### Effective hole mass, band gap and formation energy of crystals that contain gallium from calculation

Calculations with PBEsol in ABINIT supply the effective hole mass, band gap and formation energy of the 7 crystals that contain gallium gathered in the following table.

| crystal | structure | hole mass (mₑ) | band gap (eV) | formation energy (eV/atom) |
|---|---|---|---|---|
| ScGaIn2O6 | R3 | 2.0 | 2.368 | −2.155 |
| LuGaO3 | P6_3/mmc | 1.2 | 2.351 | −2.776 |
| Al5GaN6 | P3m1 | 0.8 | 3.432 | −1.366 |
| Al3GaH12 | R-3m | 0.6 | 1.868 | 0.044 |
| NbGaPb2O6 | Amm2 | 0.5 | 2.025 | −1.912 |
| Sc2GaN3 | I4/mmm | 0.3 | 0.352 | −1.424 |
| GaIn2P3 | I-4m2 | 0.1 | 0.745 | −0.251 |

Broadly, the band gap and the effective hole mass move in the same direction: the larger the one, the larger the other, with some exceptions. An exception appears with Al5GaN6 and ScGaIn2O6. Although Al5GaN6 has the larger band gap (3.432 eV against 2.368 eV), its effective hole mass of 0.8 mₑ is smaller than the 2.0 mₑ of ScGaIn2O6. Between Sc2GaN3 and Al5GaN6 lies the full spread in band gap, from 0.352 eV to 3.432 eV. ScGaIn2O6 and LuGaO3 have nearly the same band gap (2.368 eV and 2.351 eV) but clearly different effective hole masses (2.0 mₑ and 1.2 mₑ).

With PBEsol, calculated band gaps usually fall below the measured values.